### Comparing crystals that contain oxygen by maximum zone-centre phonon frequency without LO shift and mean nearest-neighbour distance

The table below lists the maximum zone-centre phonon frequency without LO shift and mean nearest-neighbour distance of 18 crystals that contain oxygen, all calculated with r2SCAN in the unnamed code.

| crystal | structure | max. phonon at Γ, no LO shift (cm⁻¹) | mean nearest-neighbour distance (Å) |
|---|---|---|---|
| BaPbO3 | R3m | 566 | 2.323 |
| HgO | P3_221 | 597 | 2.032 |
| Cs2BiSbO4 | C2 | 614 | 2.266 |
| Cu2O | Pn-3m | 646 | 1.839 |
| In2O3 | C2/m | 647 | 2.087 |
| Lu2ScAlO6 | C2/m | 738 | 1.973 |
| ZnAlGaO4 | R3m | 751 | 1.922 |
| BaSrTi2O6 | Pmm2 | 780 | 2.060 |
| LuAlO3 | R-3c | 781 | 1.944 |
| BaTi2PbO6 | Pmm2 | 781 | 2.024 |
| KIO3 | P6_3 | 826 | 1.972 |
| CaTiO3 | I4/mcm | 843 | 2.042 |
| Al2O3 | C2/m | 843 | 1.786 |
| NaAlO2 | P4_12_12 | 880 | 1.889 |
| GeO2 | P4_12_12 | 948 | 1.745 |
| RbReO4 | I4_1/a | 1000 | 1.927 |
| InPO4 | I4_1/amd | 1055 | 1.654 |
| SiO2 | P4_12_12 | 1199 | 1.612 |

No crystal in the table has a mean nearest-neighbour distance above that of BaPbO3, which comes to 2.323 Å, and none falls below that of SiO2, at 1.612 Å. On the whole, crystals with a higher maximum zone-centre phonon frequency without LO shift have a smaller mean nearest-neighbour distance, though the rule is not strict. One pair that breaks the pattern is CaTiO3 and Cu2O. Although CaTiO3 has a higher maximum zone-centre phonon frequency without LO shift (843 cm⁻¹, compared with 646 cm⁻¹ for Cu2O), its mean nearest-neighbour distance is larger (2.042 Å, compared with 1.839 Å).